Using SIESTA with PW91, the band gaps were calculated for 7 crystals of space group P4/mmm that contain chlorine. The table shows the results. The crystal structures were relaxed beforehand with PBEsol, a different method from the one used for these values. Unlike the other columns, the mean atomic mass is not calculated but taken from the formula.

<table>
<tr><th>crystal</th><th>band gap (eV)</th><th>mean atomic mass (u)</th></tr>
<tr><td>Cu4BrCl3</td><td>0.000</td><td>55</td></tr>
<tr><td>Au4BrCl3</td><td>0.000</td><td>122</td></tr>
<tr><td>Na4BrCl3</td><td>3.196</td><td>35</td></tr>
<tr><td>Ag4BrCl3</td><td>0.212</td><td>77</td></tr>
<tr><td>Cs2LiGaCl6</td><td>0.746</td><td>56</td></tr>
<tr><td>Li4BrCl3</td><td>3.428</td><td>27</td></tr>
<tr><td>Cs2LiInCl6</td><td>0.890</td><td>60</td></tr>
</table>

- For Cu4BrCl3 0.000 eV, Ag4BrCl3 0.212 eV, Au4BrCl3 0.000 eV, where a single element moves down its group, the band gap shows no steady trend.
- In most cases, a crystal with a higher mean atomic mass has a smaller band gap.
- Against this tendency, Cs2LiInCl6 has a higher mean atomic mass than Cu4BrCl3 (60 u against 55 u) and still a larger band gap (0.890 eV against 0.000 eV).